Calculations with PBEsol in the unnamed code gave the change in volume per atom, density of states near the Fermi level and distance to the site's neighbours of 11 point defects in crystals that contain germanium, which are collected in the table.

```
crystal      crystal structure                      defect  change in volume (%)  DOS within 0.4 eV of the Fermi level (states/eV per atom)  mean distance to neighbours (Å)
Ti4Co7Ge6                Im-3m                    8.33% Sb                 1.684                                                       0.81                           2.4684
Cr3Ge2                   P-6m2  Ga-doped, cell of 30 atoms                 0.022                                                       0.73                           2.3482
SiGe4Sn2Pb                  Pm                      25% Bi                 2.166                                                       0.28                           2.7589
W3Si5Ge                   Fmm2  Al-doped, cell of 27 atoms                 0.555                                                       0.18                           2.6509
SiGe2Sn                    R3m  In-doped, cell of 32 atoms                 1.531                                                       0.12                           2.5817
Pd2Pt2Si3Ge                 Pm  Ga-doped, cell of 32 atoms                −0.265                                                       0.26                           2.6382
Si7Ge                       R3  In-doped, cell of 32 atoms                 1.069                                                       0.16                           2.5973
Hf2Ge                   I4/mcm  Ga-doped, cell of 24 atoms                 0.241                                                       0.51                           2.7675
Si4GeC2                    R3m  Sn-doped, cell of 42 atoms                 0.867                                                       0.24                           2.5051
Si2Ge3Pb                  Imm2                     3.7% As                 0.178                                                       0.13                           2.5862
Si3Ge2Sn2C3                R3m                      25% In                 1.806                                                       0.13                           2.5682
```

In this table the density of states near the Fermi level and the change in volume per atom show no clear relation. Of the crystals listed, 8 contain silicon. Their mean density of states near the Fermi level is 0.19 states/eV per atom, while that of the others is 0.68 states/eV per atom. The density of states near the Fermi level ranges from 0.12 states/eV per atom for In-doped SiGe2Sn to 0.81 states/eV per atom for Ti4Co7Ge6 with 8.33% Sb.